Calculated mean nearest-neighbour distance and surface energy (method MACE-MPA-0, code MACE) are tabulated for 11 films that contain tantalum.

```
crystal        crystal structure    film  mean nearest-neighbour distance (Å)  surface energy (J/m²)
TaCrO4(110)               I4_1md   7.0 Å                                 1.93                    1.2
TaNb3O8(010)                Cmmm  10.5 Å                                 1.98                    1.0
LaTaO4(100)                I-4m2   8.0 Å                                 2.00                    0.5
TaMoN2(100)                 Imm2   4.3 Å                                 2.09                    2.3
TiTaNbC3(010)               Imm2   8.8 Å                                 2.14                    1.9
Hf2Ta3C5(110)             I4/mmm   9.1 Å                                 2.19                    1.9
TaNbSe8(100)                P422  17.6 Å                                 2.61                    0.1
Ta2RuW(110)               P4/mmm   4.5 Å                                 2.65                    2.6
TaWMo(110)                  I4mm   6.7 Å                                 2.71                    3.0
TaW(100)                    Cmmm   8.0 Å                                 2.72                    3.2
TaW2(001)                   Fmmm  20.4 Å                                 2.76                    3.4
```

TaW2(001) marks the upper end of the surface energy range with 3.4 J/m², and TaNbSe8(100) the lower end with 0.1 J/m². Where the surface energy is higher, the mean nearest-neighbour distance is usually larger too. Compare TaCrO4(110) and TaNbSe8(100): surface energy 1.2 J/m² and 0.1 J/m², mean nearest-neighbour distance 1.93 Å and 2.61 Å. Despite the higher surface energy, TaCrO4(110) has the smaller mean nearest-neighbour distance.